This table holds minimum optical phonon frequency, Debye temperature and lattice parameter a for 7 crystals of space group Pmn2_1 that contain carbon. The values come from PET-OMAD-S calculations in UPET 0.3.1.

```
crystal  min. optical phonon at Γ (cm⁻¹)  elastic Debye temperature (K)  a (Å)
GePb2C                             29.71                            192  3.939
GeSn2C                             48.57                            300  3.815
Ge7C                               41.74                            343  3.797
Ge3C                               66.81                            415  3.524
NbWC                              117.01                            456  3.030
WMoC                              121.81                            463  2.986
VWC                               122.58                            506  2.938
```

GePb2C has the largest lattice parameter a in the table (3.939 Å), and VWC has the smallest (2.938 Å). Sorted by Debye temperature, the crystals fall in exactly the reverse order of that by lattice parameter a. Averaged over the 4 crystals that contain germanium, the lattice parameter a is 3.769 Å. The remaining crystals average 2.985 Å.